This table gathers 15 crystals of space group Amm2 and gives the density and bulk modulus of each, as PBEsol predicts them in the unnamed code.

\begin{tabular}{lrr}
\hline
crystal & density (g/cm³) & bulk modulus (GPa) \\
\hline
Ta2WN3 & 15.6 & 376.56 \\
Hf3Ta5N8 & 15.0 & 327.97 \\
V3CN2 & 5.8 & 297.08 \\
Ni2BC & 7.4 & 269.75 \\
Ni2Pd3PtSi3 & 10.2 & 211.19 \\
WMoSi2Ge2 & 9.5 & 205.48 \\
W2SiGe3 & 11.7 & 201.31 \\
Al4CoNiPt2 & 9.8 & 181.03 \\
Al3Fe2Ni3 & 6.7 & 176.90 \\
TiTaAl4 & 6.0 & 129.81 \\
Zn3CdO4 & 5.8 & 119.67 \\
ScVPb2O6 & 7.5 & 83.68 \\
SrCa5GeSnO2 & 3.9 & 58.80 \\
KNaY4Cu2S8 & 3.9 & 57.59 \\
GaIn3Sb4 & 5.7 & 44.34 \\
\hline
\end{tabular}

Ta2WN3 has the highest bulk modulus in the table, 376.56 GPa, while GaIn3Sb4 has the lowest, 44.34 GPa. Where the density is higher, the bulk modulus tends to be higher too. With a density of 9.8 g/cm³, Al4CoNiPt2 outranks V3CN2 at 5.8 g/cm³. Its bulk modulus, however, comes out lower: 181.03 GPa for Al4CoNiPt2 against 297.08 GPa for V3CN2. Calculations like these say nothing about whether each crystal can be made, and some of the crystals are purely theoretical.